**Transverse speed of sound, minimum optical phonon frequency and elastic constant C13 of crystals that contain bromine: calculated values**

The table lists the calculated transverse speed of sound, minimum optical phonon frequency and elastic constant C13 of 15 crystals that contain bromine. All values were obtained with PET-OMAD-S in UPET.

```
crystal            transverse speed of sound (km/s)  min. optical phonon at Γ (cm⁻¹)  C13 (GPa)
AlSnBrN2 (I-4m2)                              3.334                             85.0      84.05
Ca2PBr (R-3m)                                 2.760                             76.1      18.68
Sr2H2BrCl (P4mm)                              2.276                             88.2      28.44
SrBrF (P4/nmm)                                2.158                             88.6      33.29
KBrO3 (R3m)                                   2.092                             88.6       9.51
Ca5Br8Cl2 (P4/n)                              2.056                             35.5      18.38
Mg4PBr5 (P-62m)                               1.777                             41.3      13.12
RbBrO3 (R3m)                                  1.755                             71.8      11.78
CsCaIBr2 (P4/mmm)                             1.584                            −26.0       6.51
MgSn2Br6 (P-31m)                              1.570                             23.3      27.78
Ba5Br8Cl2 (P4/n)                              1.510                             37.6      18.05
K2IBr (P4/mmm)                                1.468                             32.6       4.14
K2PdBr4 (P4/mmm)                              1.381                             47.7       6.16
CuBr (wurtzite)                               1.339                             29.2      42.86
Cu2HgBr4 (I-42m)                              1.036                             31.9      13.77
```

Crystals with a higher minimum optical phonon frequency tend to have a higher transverse speed of sound. K2PdBr4 and CsCaIBr2 depart from this tendency. The minimum optical phonon frequency of K2PdBr4 is higher (47.7 cm⁻¹ against −26.0 cm⁻¹), but its transverse speed of sound is lower (1.381 km/s against 1.584 km/s). Likewise, KBrO3 has a higher minimum optical phonon frequency than Ca2PBr (88.6 cm⁻¹ against 76.1 cm⁻¹) and still shows a lower transverse speed of sound (2.092 km/s against 2.760 km/s).

Imaginary phonon frequencies are reported in the table as negative values. Where they occur, the structure is not stable in this form.